### Calculated maximum zone-centre phonon frequency without LO shift, elastic constant C33, minimum optical phonon frequency and elastic constant C12 for crystals of space group R3m

The table below lists maximum zone-centre phonon frequency without LO shift, elastic constant C33, minimum optical phonon frequency and elastic constant C12 for 17 crystals of space group R3m, calculated with PET-OMat-S in UPET.

| crystal | max. phonon at Γ, no LO shift (cm⁻¹) | C33 (GPa) | min. optical phonon at Γ (cm⁻¹) | C12 (GPa) |
|---|---|---|---|---|
| Al4Sb3As | 351 | 106.5 | 27.53 | 32.72 |
| Ti2AlCo | 286 | 215.7 | 85.10 | 71.77 |
| MgGeN2 | 784 | 283.9 | 145.63 | 84.03 |
| Al5CoNi | 343 | 155.2 | 59.81 | 82.63 |
| GdB3C3 | 1074 | 127.2 | 140.03 | 174.49 |
| Al2TeC | 672 | 91.2 | 106.04 | 30.20 |
| AlCu5AgSn | 304 | 104.1 | 51.90 | 82.51 |
| ZnBe3Se3S | 553 | 148.4 | 105.51 | 41.45 |
| Ta3VWC5 | 656 | 521.8 | 64.48 | 195.84 |
| Ni3Ag3Sn2 | 191 | 173.7 | 29.27 | 105.72 |
| MgSnTeC | 486 | 125.6 | 51.35 | 32.34 |
| CrAgSeS | 285 | 89.9 | 35.54 | 48.08 |
| MgZnIN | 322 | 85.4 | 39.16 | 46.68 |
| Si7Ge4C3 | 785 | 238.9 | 49.77 | 46.77 |
| AlCu2Pt | 280 | 274.6 | 46.20 | 132.58 |
| VInC2 | 812 | 205.7 | 120.30 | 118.80 |
| Ni3Ag4Mo | 254 | 213.0 | 35.62 | 134.44 |

Crystals with a higher maximum zone-centre phonon frequency without LO shift mostly have a higher minimum optical phonon frequency as well. Al4Sb3As and AlCu2Pt run against this tendency. Al4Sb3As has the higher maximum zone-centre phonon frequency without LO shift, 351 cm⁻¹ against 280 cm⁻¹, yet its minimum optical phonon frequency is lower: 27.53 cm⁻¹ against 46.20 cm⁻¹. Of all entries, GdB3C3 shows the highest maximum zone-centre phonon frequency without LO shift and Ni3Ag3Sn2 the lowest: 1074 cm⁻¹ against 191 cm⁻¹. For MgGeN2 and Si7Ge4C3, maximum zone-centre phonon frequency without LO shift is nearly equal at 784 cm⁻¹ and 785 cm⁻¹, while minimum optical phonon frequency differs clearly, 145.63 cm⁻¹ against 49.77 cm⁻¹. Of the crystals, 6 contain carbon. Their maximum zone-centre phonon frequency without LO shift averages 748 cm⁻¹, against 359 cm⁻¹ for the remainder.